Listed below are 13 crystals of three elements together with their maximum zone-centre phonon frequency without LO shift, Poisson's ratio and minimum optical phonon frequency. These values were obtained from calculations with revPBE performed in SIESTA 5.4.2.

| crystal | structure | max. phonon at Γ, no LO shift (cm⁻¹) | Poisson's ratio | min. optical phonon at Γ (cm⁻¹) |
|---|---|---|---|---|
| TaIrO4 | Cmmm | 711 | 0.37 | 37.32 |
| CaAg2O2 | C2/c | 495 | 0.36 | 42.51 |
| Al3Sb2As | Imm2 | 331 | 0.24 | 67.90 |
| CaPbO2 | Pmma | 274 | 0.31 | 73.30 |
| Al3SbAs2 | Imm2 | 341 | 0.24 | 78.41 |
| LiBiO3 | R-3 | 498 | 0.33 | 82.35 |
| CsNaF2 | R-3m | 253 | 0.30 | 85.03 |
| YIn2N3 | P-3m1 | 536 | 0.26 | 91.16 |
| Zr4HfN5 | I4/m | 486 | 0.25 | 124.72 |
| Co2NiS4 | C2/m | 370 | 0.29 | 127.16 |
| ZnSiN2 | P3m1 | 986 | 0.27 | 157.79 |
| YAlN2 | P3m1 | 689 | 0.35 | 170.05 |
| InBN2 | P-4m2 | 865 | 0.27 | 239.11 |

The 4 crystals that contain oxygen had a mean Poisson's ratio of 0.34, against 0.27 for the others. Ordering the crystals by Poisson's ratio did not bring their minimum optical phonon frequency into any evident pattern.